## A table of electron affinity, ionisation energy and minimum direct gap for sheets that contain tellurium

For 8 sheets that contain tellurium, the electron affinity, ionisation energy and minimum direct gap were calculated with r2SCAN in GPAW, and the results are collected below. All structures had been relaxed with r2SCAN+D3(BJ) before the properties were calculated with a different method.

| crystal | form | electron affinity (eV) | ionisation energy (eV) | minimum direct gap (eV) |
|---|---|---|---|---|
| InTe | single layer | 3.7 | 5.67 | 2.02 |
| GaTe | 3 layers | 4.0 | 4.98 | 1.58 |
| Bi2Te3 | single layer | 4.3 | 5.60 | 1.48 |
| MoTeSe | 2 layers | 4.4 | 5.67 | 1.32 |
| BiSbTe2Se | single layer | 4.4 | 5.29 | 1.18 |
| Sn4TeSe4S3 | single layer | 5.2 | 6.26 | 1.05 |
| As2Te3 | 2 layers | 4.2 | 4.83 | 0.74 |
| Hf2TeSeS2 | 2 layers | 4.9 | 5.19 | 0.38 |

The electron affinity and the minimum direct gap largely run against each other: a larger electron affinity usually comes with a smaller minimum direct gap. Not every pair fits, however. Compared with As2Te3, MoTeSe has the larger electron affinity, 4.4 eV against 4.2 eV, and still its minimum direct gap of 1.32 eV is larger than the 0.74 eV of As2Te3.